### Table of electron affinity, minimum direct gap and surface energy for films that contain lithium

Quantum ESPRESSO 7.5 calculations at the PBEsol level gave the electron affinity, minimum direct gap and surface energy of the 13 films that contain lithium listed here.

| crystal | crystal structure | film | electron affinity (eV) | minimum direct gap (eV) | surface energy (J/m²) |
|---|---|---|---|---|---|
| Li2HfF6(10-10) | P-31m | 12.9 Å | 1.18 | 7.658 | 0.3 |
| LiF(110) | rock salt | 4.3 Å | 1.11 | 5.770 | 0.9 |
| LiLa2TaO6(010) | P2_1/c | 11.5 Å | 2.09 | 3.567 | 1.1 |
| LiScO2(001) | P4_12_12 | 9.9 Å | 1.60 | 3.495 | 1.3 |
| Li4TaAlO6(010) | Amm2 | 5.2 Å | 1.97 | 3.330 | 0.5 |
| LiC(010) | Immm | 9.6 Å | 3.37 | 2.913 | 0.9 |
| Li2TaNbO6(11-20) | R-3 | 7.7 Å | 4.18 | 2.808 | 1.2 |
| Li2PtF6(001) | P4_2/mnm | 13.7 Å | 4.59 | 2.308 | 0.3 |
| Li2TiO3(010) | C2/c | 12.8 Å | 4.48 | 1.956 | 2.1 |
| Li4NCl(11-20) | R-3m | 5.4 Å | 1.62 | 1.470 | 0.6 |
| Li2PdO2(010) | Immm | 5.7 Å | 3.04 | 1.462 | 0.7 |
| LiZnN(110) | half-Heusler | 10.3 Å | 3.11 | 0.635 | 1.2 |
| LiAsSe2(110) | C2/m | 10.9 Å | 4.63 | 0.489 | 0.2 |

The electron affinity ranges from 1.11 eV for LiF(110) to 4.63 eV for LiAsSe2(110). Crystals with a larger electron affinity mostly have a smaller minimum direct gap. Compare LiC(010) and Li4NCl(11-20): the electron affinity is 3.37 eV against 1.62 eV, the minimum direct gap 2.913 eV against 1.470 eV, so LiC(010) combines a larger electron affinity with a minimum direct gap that is larger.